# Densities of states near the Fermi level of crystals of space group Amm2 from calculation

The table lists 11 crystals of space group Amm2 with their densities of states near the Fermi level, calculated with WC in FLEUR. Before these calculations, the crystal structures had been relaxed with PBE. The mean atomic mass is not a result of the calculations. It follows from the formula.

```
crystal     DOS within 0.2 eV of the Fermi level (states/eV per atom)  mean atomic mass (u)
TaMo2CN2                                                         0.37                 68.81
La2CdSn                                                          1.33                127.23
Ta2Nb3C2N3                                                       0.49                 70.67
Ni5CuBi2                                                         1.02                 96.87
YVCoAg                                                           0.69                 76.66
HfTi3CN3                                                         0.38                 47.02
HfNbSi4                                                          0.47                 63.96
Nb3Ru2C2N3                                                       0.43                 54.69
Ni5CuSb2                                                         0.82                 75.07
La2GaCd                                                          1.05                114.99
HfTiSi4                                                          0.24                 56.45
```

Of all entries, La2CdSn has the highest density of states near the Fermi level (1.33 states/eV per atom) and HfTiSi4 has the lowest (0.24 states/eV per atom). A higher density of states near the Fermi level tends to go with a higher mean atomic mass in this table. The tendency does not hold for HfTi3CN3 and HfTiSi4. Although HfTi3CN3 has the higher density of states near the Fermi level, 0.38 states/eV per atom compared with 0.24 states/eV per atom, its mean atomic mass of 47.02 u is lower than the 56.45 u of HfTiSi4. Nb3Ru2C2N3 and TaMo2CN2 form a further exception: Nb3Ru2C2N3 has the higher density of states near the Fermi level (0.43 states/eV per atom against 0.37 states/eV per atom), yet its mean atomic mass of 54.69 u is lower than the 68.81 u of TaMo2CN2. The 3 crystals that contain hafnium have a mean density of states near the Fermi level of 0.36 states/eV per atom, the others one of 0.78 states/eV per atom.